Crystals of space group P31m, with computed lattice parameter a, density and band gap

For 10 crystals of space group P31m, the lattice parameter a, density and band gap were calculated with PBE+D3(BJ), using VASP 6.6.1, and the results are collected in the following table. It should be kept in mind that the mean atomic mass depends only on the formula and is not a computed result.

<table>
<tr><th>crystal</th><th>mean atomic mass (u)</th><th>a (Å)</th><th>density (g/cm³)</th><th>band gap (eV)</th></tr>
<tr><td>Pt3Se5S</td><td>112.5</td><td>6.467</td><td>9.6</td><td>0.000</td></tr>
<tr><td>Hf3TeSe2S3</td><td>101.9</td><td>6.385</td><td>7.1</td><td>0.241</td></tr>
<tr><td>Cd2AsPTe6</td><td>109.6</td><td>7.025</td><td>6.1</td><td>0.000</td></tr>
<tr><td>Al2Ga3InN6</td><td>38.5</td><td>5.584</td><td>5.5</td><td>2.085</td></tr>
<tr><td>La3ScGa2Te9</td><td>116.6</td><td>7.736</td><td>5.4</td><td>0.693</td></tr>
<tr><td>GeSn2Pb3P6</td><td>93.1</td><td>6.818</td><td>5.3</td><td>0.435</td></tr>
<tr><td>Ge2SnPb3P6</td><td>89.3</td><td>6.705</td><td>5.3</td><td>0.254</td></tr>
<tr><td>ZrHfBr3Cl3</td><td>77.0</td><td>6.596</td><td>4.5</td><td>0.000</td></tr>
<tr><td>Zn6P3BrCl2</td><td>53.0</td><td>6.864</td><td>3.9</td><td>0.000</td></tr>
<tr><td>ZrTiBr3Cl3</td><td>60.6</td><td>6.512</td><td>3.7</td><td>0.000</td></tr>
</table>

The band gap and the density appear to vary independently of each other in this set.